Using SevenNet-0 in SevenNet 0.13.0, we calculated the formation energy, density and volume per atom of 10 crystals of space group Cc, and the results are listed below. Mean atomic mass needs no calculation of the crystal. It is fixed by the formula.

```
crystal  formation energy (eV/atom)  density (g/cm³)  volume per atom (Å³)  mean atomic mass (u)
SiGeN2O                     -1.1407             3.64                13.199                 28.95
GaCuSeS                     -0.5297             4.88                20.764                 61.08
AlInO3                      -2.2327             4.07                15.504                 37.96
GaIn2N3                     -0.1078             6.52                14.499                 56.90
Cd3Se2S                     -0.6330             5.09                28.666                 87.87
Ge2SnN4                      0.0850             5.87                12.922                 45.71
Na4SnO3                     -1.4241             3.11                17.278                 32.33
Cd2SeS                      -0.6316             4.97                28.059                 83.96
GaIn2P3                     -0.2713             4.46                24.344                 65.38
TiGeN2O                     -1.2351             3.45                15.831                 32.90
```

For density, the extremes are GaIn2N3 (6.52 g/cm³), with the highest value, and Na4SnO3 (3.11 g/cm³), with the lowest value. A higher density mostly comes with a higher formation energy in this table, though not in every case. Exceptions exist. For Cd3Se2S, the density is 5.09 g/cm³ and the formation energy -0.6330 eV/atom, for GaIn2P3 they are 4.46 g/cm³ and -0.2713 eV/atom, so the density of Cd3Se2S is higher while its formation energy is lower.